The table below lists mean nearest-neighbour distance and elastic constant C11 for 9 crystals of space group F-43m. All values were calculated at the PET-OMAD-S level with UPET 0.3.1.

| crystal | mean nearest-neighbour distance (Å) | C11 (GPa) |
|---|---|---|
| Li2AgGe | 2.676 | 70.6 |
| Li2AgSn | 2.806 | 61.4 |
| Li2GaAu | 2.657 | 81.4 |
| TiV4Mo | 2.598 | 240.2 |
| MgCuPdSn | 2.751 | 114.6 |
| Li2AgPb | 2.873 | 49.0 |
| MgAgPdSn | 2.829 | 107.5 |
| Li2CdPt | 2.725 | 75.6 |
| Na2InPb | 3.280 | 22.2 |

There is a tendency for the elastic constant C11 to be lower in crystals whose mean nearest-neighbour distance is larger, with some exceptions. The tendency does not hold for MgAgPdSn compared with Li2AgGe. With a larger mean nearest-neighbour distance (2.829 Å, against 2.676 Å for Li2AgGe), MgAgPdSn has a higher elastic constant C11, 107.5 GPa against 70.6 GPa. Another case: with mean nearest-neighbour distance values of 2.751 Å for MgCuPdSn and 2.657 Å for Li2GaAu, MgCuPdSn has the larger mean nearest-neighbour distance, while its elastic constant C11 of 114.6 GPa is higher than the value of 81.4 GPa found for Li2GaAu. The mean elastic constant C11 is 67.6 GPa over the 5 crystals that contain lithium and 121.1 GPa over all other entries. Along Li2AgGe 70.6 GPa, Li2AgSn 61.4 GPa, Li2AgPb 49.0 GPa, the elastic constant C11 drops from one member to the next.